Calculated longitudinal speed of sound, transverse speed of sound, Poisson's ratio and effective hole mass of crystals of space group Cm that contain nitrogen

Calculations with PBE, carried out in Quantum ESPRESSO 7.5, give the longitudinal speed of sound, transverse speed of sound, Poisson's ratio and effective hole mass of the 6 crystals of space group Cm that contain nitrogen listed below.

| crystal | longitudinal speed of sound (km/s) | transverse speed of sound (km/s) | Poisson's ratio | hole mass (mₑ) |
|---|---|---|---|---|
| Sc2AlGaN4 | 8.66 | 5.053 | 0.242 | 0.430 |
| LiSiGeN3 | 8.39 | 5.098 | 0.208 | 1.997 |
| NaLiSi2Ge2N6 | 8.40 | 4.914 | 0.240 | 1.625 |
| NaSiGeN3 | 8.55 | 4.915 | 0.253 | 1.561 |
| YAlGaN3 | 7.12 | 3.722 | 0.312 | 1.247 |
| B4PN3 | 13.77 | 8.886 | 0.143 | 0.324 |

In most cases, a crystal with a larger effective hole mass has a lower longitudinal speed of sound. An exception to the tendency is found in NaLiSi2Ge2N6 and YAlGaN3, where the effective hole mass is larger for NaLiSi2Ge2N6 (1.625 mₑ versus 1.247 mₑ) while the longitudinal speed of sound of NaLiSi2Ge2N6 is higher (8.40 km/s versus 7.12 km/s). The effective hole mass spans from 0.324 mₑ for B4PN3 up to 1.997 mₑ for LiSiGeN3. A mean effective hole mass of 1.728 mₑ is found for the 3 crystals that contain germanium, compared with 0.667 mₑ for the others.